For 7 crystals with the wurtzite structure, the band gaps were calculated with WC in Elk 10.4.9. The results are listed in the table below. All calculations used structures previously relaxed with PBEsol. No calculation is involved in the mean atomic mass, which follows from the composition given by the formula.

| crystal | mean atomic mass (u) | band gap (eV) |
|---|---|---|
| CdS | 72 | 1.063 |
| CuH | 32 | 0.572 |
| CdSe | 96 | 0.511 |
| CuBr | 72 | 0.440 |
| SiGe | 50 | 0.350 |
| WC | 98 | 0.000 |
| CdO | 64 | 0.000 |

In this set of crystals, mean atomic mass and band gap appear to be unrelated. Replacing one element by the element below it in the same group does not shift the band gap in a fixed direction: CdO 0.000 eV, CdS 1.063 eV, CdSe 0.511 eV.